## Computed maximum zone-centre phonon frequency without LO shift and volume per atom of crystals that contain sodium

This table gives calculated values of the maximum zone-centre phonon frequency without LO shift and volume per atom for 10 crystals that contain sodium. The calculations used PBE and were carried out in GPAW.

| crystal | structure | max. phonon at Γ, no LO shift (cm⁻¹) | volume per atom (Å³) |
|---|---|---|---|
| Na2Li2SeS | R3m | 295.5 | 21.34 |
| NaLiC2 | Imm2 | 1874.1 | 15.38 |
| NaAgS | Pnma | 269.5 | 24.31 |
| Rb2NaFeF6 | Fm-3m | 490.6 | 16.06 |
| KNaZn2F6 | Fm-3m | 518.7 | 13.67 |
| NaAgO | half-Heusler | 222.7 | 15.42 |
| Na4Br3Cl | Pm-3m | 149.7 | 26.39 |
| Na2S | antifluorite | 197.9 | 23.53 |
| Na2TaNbO6 | P4/mmm | 892.8 | 12.56 |
| K3NaCr2O8 | P-3m1 | 948.4 | 16.67 |

Crystals with a larger volume per atom generally have a lower maximum zone-centre phonon frequency without LO shift, although the relation is not strict. One deviation concerns Na2Li2SeS and NaAgO. The volume per atom is larger for Na2Li2SeS, at 21.34 Å³ against 15.42 Å³, but the maximum zone-centre phonon frequency without LO shift of Na2Li2SeS, 295.5 cm⁻¹, is higher than that of NaAgO, 222.7 cm⁻¹. A further exception is found for NaLiC2 and Na2TaNbO6: NaLiC2 has the larger volume per atom of the two (15.38 Å³ against 12.56 Å³), yet its maximum zone-centre phonon frequency without LO shift of 1874.1 cm⁻¹ is higher than that of Na2TaNbO6 (892.8 cm⁻¹). The 3 crystals that contain sulfur have a mean maximum zone-centre phonon frequency without LO shift of 254.3 cm⁻¹, while the remaining crystals have a mean of 728.1 cm⁻¹. Among the crystals in the table, NaLiC2 has the highest maximum zone-centre phonon frequency without LO shift, at 1874.1 cm⁻¹, and Na4Br3Cl has the lowest maximum zone-centre phonon frequency without LO shift, at 149.7 cm⁻¹. NaLiC2 and NaAgO have nearly the same volume per atom, 15.38 Å³ and 15.42 Å³, yet their maximum zone-centre phonon frequencies without LO shift differ clearly, at 1874.1 cm⁻¹ and 222.7 cm⁻¹.